Crystals of space group I-4m2 that contain phosphorus: Poisson's ratio, volume per atom and minimum optical phonon frequency

Listed here are 8 crystals of space group I-4m2 that contain phosphorus together with their Poisson's ratio, volume per atom and minimum optical phonon frequency, each obtained from an LDA calculation in CP2K.

```
crystal,Poisson's ratio,volume per atom (Å³),min. optical phonon at Γ (cm⁻¹)
Al2GaAs2P,0.26,21.48,80.53
GaIn2As2P,0.28,24.87,58.13
GaIn2Sb2P,0.28,28.68,44.01
Al5As2P3,0.26,20.90,79.04
Ga2InAs2P,0.27,23.02,56.98
AlIn2AsP2,0.29,23.94,55.30
GaIn2Bi2P,0.30,30.38,27.09
Al3AsP2,0.26,20.75,106.21
```

Of all entries, GaIn2Bi2P has the lowest minimum optical phonon frequency at 27.09 cm⁻¹, and Al3AsP2 the highest at 106.21 cm⁻¹. Crystals with a larger volume per atom mostly have a lower minimum optical phonon frequency. Not every pair follows the pattern. For Al2GaAs2P and Al5As2P3, the volumes per atom are 21.48 Å³ and 20.90 Å³, so Al2GaAs2P has the larger volume per atom, yet the minimum optical phonon frequencies are 80.53 cm⁻¹ and 79.04 cm⁻¹, and the minimum optical phonon frequency of Al2GaAs2P is the higher one. The series GaIn2As2P 58.13 cm⁻¹, GaIn2Sb2P 44.01 cm⁻¹, GaIn2Bi2P 27.09 cm⁻¹ replaces one element by the next heavier one in its group, and the minimum optical phonon frequency decreases each time. Averaged over the 5 crystals that contain indium, the minimum optical phonon frequency is 48.30 cm⁻¹, compared with 88.59 cm⁻¹ for the rest.